### Calculated maximum gap near the Fermi level, change in volume per atom and distance to the site's neighbours for point defects in crystals that contain zinc

I calculated the maximum gap near the Fermi level, change in volume per atom and distance to the site's neighbours of 10 point defects in crystals that contain zinc with r2SCAN, using VASP, and the values are collected in the table below.

| crystal | crystal structure | defect | max. gap near the Fermi level (eV) | change in volume (%) | mean distance to neighbours (Å) |
|---|---|---|---|---|---|
| Mg2ZnCdS2O2 | Pm | 12.5% N | 0.9 | 0.5 | 2.050 |
| ZnSnO3 | R32 | Mg-doped, cell of 40 atoms | 2.0 | -0.2 | 2.115 |
| ZnCdHg2Te4 | Pmm2 | In-doped, cell of 32 atoms | 0.3 | 1.0 | 2.856 |
| ZnHgSeS | P3m1 | Cu-doped, cell of 36 atoms | 0.5 | -0.7 | 2.391 |
| Rb3KZnP2 | R3m | 12.5% Se | 0.9 | 2.7 | 2.322 |
| Zn2Cd2SeS3 | Pm | 16.7% Sb | 0.7 | 4.6 | 2.616 |
| MgZn3O4 | P3m1 | La-doped, cell of 32 atoms | 1.5 | 5.2 | 2.241 |
| Zn2BeHg3S6 | Cm | 16.7% I | 0.3 | 9.8 | 2.999 |
| Mg7ZnO8 | Cmmm | 7.14% Au | 1.3 | 3.6 | 2.282 |
| ZnCd2Hg2Te5 | R3m | 6.67% Sb | 0.4 | -0.5 | 2.666 |

Split by whether they contain oxygen, the crystals give mean maximum gaps near the Fermi level of 1.4 eV (those 4) and 0.5 eV (the rest). Where the distance to the site's neighbours is larger, the maximum gap near the Fermi level is mostly smaller. La-doped MgZn3O4 and Mg2ZnCdS2O2 with 12.5% N don't fit the trend. Although La-doped MgZn3O4 has the larger distance to the site's neighbours (2.241 Å versus 2.050 Å), its maximum gap near the Fermi level is larger: 1.5 eV against 0.9 eV.